# A table of density of states near the Fermi level and work function for films with (010) faces that contain silicon

The table lists the calculated density of states near the Fermi level and work function of 10 films with (010) faces that contain silicon, obtained at the LDA level with GPAW. All crystal structures had been relaxed beforehand using PBE.

```
crystal          crystal structure                     film  DOS within 0.2 eV of the Fermi level (states/eV per atom)  work function (eV)
TaNi4Si2Ge(010)                  –  12 Å, Ta at the surface                                                        0.6                 4.7
TiPtSi2(010)                     –  13 Å, Pt at the surface                                                        0.5                 5.0
MoSi2C3(010)                  Imm2                    9.7 Å                                                        0.4                 5.5
Ti2NiPtSi4(010)                  –  13 Å, Ni at the surface                                                        0.6                 4.9
CoCuSi2(010)                Pmn2_1                    5.2 Å                                                        0.7                 4.9
Pt2SiGe(010)                Pmc2_1                   18.3 Å                                                        0.4                 4.9
ScNbSi4(010)                  Amm2                    5.5 Å                                                        0.8                 4.6
RhSi(010)                   P2_1/c                    4.6 Å                                                        0.4                 5.0
HfTiSi2(010)                Pmc2_1                    5.1 Å                                                        1.1                 4.4
W3Si5Ge(010)                  Fmm2                    6.9 Å                                                        0.7                 4.6
```

Crystals with a larger work function mostly had a lower density of states near the Fermi level. A counterexample came from TiPtSi2(010) and Pt2SiGe(010): with 5.0 eV the work function of TiPtSi2(010) was larger than the 4.9 eV of Pt2SiGe(010), but its density of states near the Fermi level of 0.5 states/eV per atom was higher than 0.4 states/eV per atom. CoCuSi2(010) and TaNi4Si2Ge(010) likewise went against the trend. With 4.9 eV, CoCuSi2(010) had a larger work function than TaNi4Si2Ge(010) with 4.7 eV, while the density of states near the Fermi level of CoCuSi2(010), 0.7 states/eV per atom, was higher than that of TaNi4Si2Ge(010), 0.6 states/eV per atom.